### Calculated defect formation energy, density of states near the Fermi level and outward shift of the neighbours of tantalum vacancies in crystals that contain selenium

Here we give the defect formation energy, density of states near the Fermi level and outward shift of the neighbours of 8 tantalum vacancies in crystals that contain selenium. The values come from PBE+D3(BJ) calculations in VASP.

```
crystal    crystal structure                                      defect  defect formation energy (eV)  DOS within 0.4 eV of the Fermi level (states/eV per atom)  mean outward shift of neighbours (Å)
TaSnSe2S2               P3m1                Ta vacancy, cell of 23 atoms                         3.393                                                        0.3                                 0.004
Ta3MoSe8                  Cm  Ta vacancy (site 1 of 3), cell of 23 atoms                         4.008                                                        0.5                                 0.010
TaWSe4                 P-6m2                Ta vacancy, cell of 23 atoms                         3.957                                                        0.3                                -0.006
Ta2Se                 P4/nmm  Ta vacancy (8-fold site), cell of 23 atoms                         1.235                                                        0.5                                -0.061
TaWSe2S2                P3m1                Ta vacancy, cell of 23 atoms                         4.395                                                        0.3                                 0.026
TaVSe4                 P-6m2                Ta vacancy, cell of 23 atoms                         4.001                                                        0.5                                -0.016
TaPtSe2S2              P-3m1                Ta vacancy, cell of 23 atoms                         3.368                                                        0.3                                -0.088
TaSe2               P6_3/mmc  Ta vacancy (site 2 of 2), cell of 35 atoms                         1.819                                                        0.5                                -0.049
```

The table shows a trend. When the outward shift of the neighbours is larger, the defect formation energy is mostly higher too. The Ta vacancy in TaVSe4 and the Ta vacancy in TaSnSe2S2 are a counterexample. With 0.004 Å against -0.016 Å, the Ta vacancy in TaSnSe2S2 has the larger outward shift of the neighbours. But its defect formation energy is lower: 3.393 eV, against 4.001 eV for the Ta vacancy in TaVSe4. These are neutral defects. The energies are given for atoms exchanged with the pure elements.